Calculations with PBEsol in GPAW 26.7.0 have given us the mean nearest-neighbour distance and band gap of 8 films with (100) faces that contain sulfur, which are set out in the table below.

```
crystal,crystal structure,film,mean nearest-neighbour distance (Å),band gap (eV)
Rb3In2AuS3(100),–,"10 Å, In at the surface",2.8166,0.000
Pb2SeS(100),P4/nmm,8.6 Å,2.7809,1.004
RbLiS(100),P4/nmm,8.7 Å,2.6651,2.199
SnPb2S3(100),Immm,8.3 Å,2.6636,0.995
Sn2SeS(100),Pmn2_1,4.1 Å,2.6615,0.797
Ga2SeS(100),Pmn2_1,3.7 Å,2.3622,1.129
MgZn4S5(100),I-4,8.6 Å,2.2222,1.705
Ge3Sn3S2O10(100),–,"10 Å, S at the surface",1.9897,0.000
```

The band gap and the mean nearest-neighbour distance do not appear to be connected in any clear way for these crystals. The mean nearest-neighbour distance ranges from 1.9897 Å for Ge3Sn3S2O10(100) up to 2.8166 Å for Rb3In2AuS3(100).